### Calculated values of surface energy and band gap for films with (11-20) faces

For 10 films with (11-20) faces, the surface energy and band gap were calculated with PBE, using VASP, and are given in the following table.

<table>
<tr><th>crystal</th><th>crystal structure</th><th>film</th><th>surface energy (J/m²)</th><th>band gap (eV)</th></tr>
<tr><td>Ge4SnC(11-20)</td><td>P3m1</td><td>5.9 Å</td><td>0.22</td><td>0.000</td></tr>
<tr><td>CuAuSn2(11-20)</td><td>P-6m2</td><td>8.6 Å</td><td>0.68</td><td>0.000</td></tr>
<tr><td>NaCoO2(11-20)</td><td>P6_3/mmc</td><td>5.9 Å</td><td>1.40</td><td>0.000</td></tr>
<tr><td>MnCdTe2(11-20)</td><td>P-3m1</td><td>8.5 Å</td><td>0.08</td><td>0.222</td></tr>
<tr><td>PdPtTe2(11-20)</td><td>R3m</td><td>4.0 Å</td><td>0.44</td><td>0.248</td></tr>
<tr><td>LuScBiSb(11-20)</td><td>R3m</td><td>4.3 Å</td><td>0.78</td><td>0.496</td></tr>
<tr><td>In2SbAs(11-20)</td><td>P3m1</td><td>9.0 Å</td><td>0.30</td><td>0.867</td></tr>
<tr><td>LaY4N5(11-20)</td><td>R-3m</td><td>7.0 Å</td><td>1.66</td><td>0.945</td></tr>
<tr><td>CdSiAs2(11-20)</td><td>R3m</td><td>4.2 Å</td><td>0.19</td><td>1.038</td></tr>
<tr><td>Zn5TeSe2S2(11-20)</td><td>R3m</td><td>6.1 Å</td><td>0.28</td><td>2.062</td></tr>
</table>

For the crystals in the table, the band gap does not follow the surface energy in any evident way. A mean surface energy of 0.27 J/m² is found for the 3 crystals that contain tellurium, and one of 0.75 J/m² for the rest. The highest surface energy in the table belongs to LaY4N5(11-20), with 1.66 J/m², and the lowest to MnCdTe2(11-20), with 0.08 J/m².